For 6 point defects in crystals that contain sulfur, the maximum atomic spin moment and maximum gap near the Fermi level were calculated with PBEsol, using SIESTA. The results are collected in the table that follows. The atomic positions and cell shapes come from a prior relaxation at the PBE level.

| crystal | crystal structure | defect | max. spin moment of an atom (μB) | max. gap near the Fermi level (eV) |
|---|---|---|---|---|
| MnGa2S4 | I-4 | 10% Zn | 4.437 | 0.9 |
| ZnS | wurtzite | 5.56% Fe | 3.411 | 1.0 |
| KCrP2S7 | C2 | S vacancy (site 4 of 4), cell of 32 atoms | 2.852 | 1.0 |
| CaS | R-3m | As-doped, +1.2% biaxial strain in the (111) plane, cell of 32 atoms | 0.526 | 1.6 |
| La3AgSiS7 | P6_3 | 3.57% P | 0.469 | 1.5 |
| NbTl3Se2S2 | Fmm2 | S-on-Tl antisite (6-fold site), cell of 32 atoms | 0.289 | 1.7 |

Crystals with a larger maximum atomic spin moment tend, on the whole, to have a smaller maximum gap near the Fermi level. The tendency does not hold everywhere. For As-doped CaS, the maximum atomic spin moment is 0.526 μB, above the 0.469 μB of La3AgSiS7 with 3.57% P, but the maximum gap near the Fermi level of As-doped CaS, 1.6 eV, is larger than that of La3AgSiS7 with 3.57% P, 1.5 eV. Among these crystals, the S-on-Tl antisite in NbTl3Se2S2 has the largest maximum gap near the Fermi level, at 1.7 eV, and MnGa2S4 with 10% Zn the smallest, at 0.9 eV.